## Point defects in crystals that contain selenium, calculated defect formation energy, maximum shift of a host atom and outward shift of the neighbours

The table lists the defect formation energy, maximum shift of a host atom and outward shift of the neighbours of 7 point defects in crystals that contain selenium, calculated with MACE-MPA-0+D3(BJ) in MACE.

| crystal | crystal structure | defect | defect formation energy (eV) | max. shift of a host atom (Å) | mean outward shift of neighbours (Å) |
|---|---|---|---|---|---|
| GaIn3Te2Se2 | P3m1 | In vacancy (site 3 of 3), cell of 31 atoms | 1.969 | 1.307 | -0.73 |
| Zn3Cd2PbSe6 | Cm | Cd vacancy (site 2 of 2), cell of 35 atoms | 1.712 | 0.556 | -0.30 |
| GaInSeS | P-6m2 | Se vacancy, cell of 31 atoms | 1.881 | 0.350 | -0.33 |
| InCuSe2 | I-42d | Cu-on-In antisite, cell of 32 atoms | 1.054 | 0.206 | -0.20 |
| WMo3Se4S4 | P3m1 | S vacancy (site 2 of 4), cell of 35 atoms | 3.106 | 0.103 | 0.01 |
| BiSbTe2Se | R3m | Sb-on-Bi antisite, +2.4% biaxial strain in the (0001) plane, cell of 35 atoms | 0.326 | 0.088 | -0.05 |
| SnSeS | P3m1 | S-on-Se antisite (site 2 of 2), cell of 24 atoms | -0.270 | 0.054 | -0.04 |

The outward shift of the neighbours ranges from -0.73 Å for the In vacancy in GaIn3Te2Se2 to 0.01 Å for the S vacancy in WMo3Se4S4. A larger outward shift of the neighbours tends to go with a smaller maximum shift of a host atom. The Cd vacancy in Zn3Cd2PbSe6 and the Se vacancy in GaInSeS run against the tendency. The Cd vacancy in Zn3Cd2PbSe6 has the larger outward shift of the neighbours, -0.30 Å against -0.33 Å, yet the larger maximum shift of a host atom, 0.556 Å against 0.350 Å. Crystals that contain indium (3 in the table) average -0.42 Å in outward shift of the neighbours, the remaining ones -0.10 Å. Defect energies are for neutral defects, with atoms exchanged with the pure elements.